Results for films that contain sulfur: surface energy and mean nearest-neighbour distance

The table lists the surface energy and mean nearest-neighbour distance of 13 films that contain sulfur, calculated with PET-MAD-S 1.6 in UPET.

```
crystal           crystal structure    film  surface energy (J/m²)  mean nearest-neighbour distance (Å)
Cu2SiSeS2(010)                 Imm2  11.0 Å                   0.35                                 2.18
LiGaS2(11-20)                  P3m1  11.4 Å                   0.27                                 2.23
ZrTiCS(11-20)                   R3m   5.0 Å                   2.26                                 2.25
CdAg2SiS4(100)                I-42m  11.0 Å                   0.70                                 2.25
Ru2SnSeS2(010)                   Pc  12.0 Å                   1.03                                 2.35
AgPbAsS3(001)                P2_1/c   7.2 Å                   0.25                                 2.42
MgHgS2(11-20)                   R3m   6.1 Å                   0.48                                 2.42
HfSnS4(110)                    Imma   5.1 Å                   0.48                                 2.44
SnS2(001)                     Fd-3m   5.3 Å                   0.39                                 2.47
CdS(110)                zinc blende  18.7 Å                   0.46                                 2.51
CsRbPt3S4(110)                 Fmm2  11.0 Å                   0.85                                 2.55
Cs2Rb2Se3S3(010)                 Cm   8.0 Å                   0.24                                 2.69
BaS(110)                  rock salt   6.8 Å                   0.81                                 3.14
```

Knowing the mean nearest-neighbour distance of a crystal in this table says little about its surface energy. With a mean nearest-neighbour distance of 2.23 Å for LiGaS2(11-20) and 2.25 Å for ZrTiCS(11-20), the two are close in mean nearest-neighbour distance, yet their surface energies differ clearly: 0.27 J/m² against 2.26 J/m².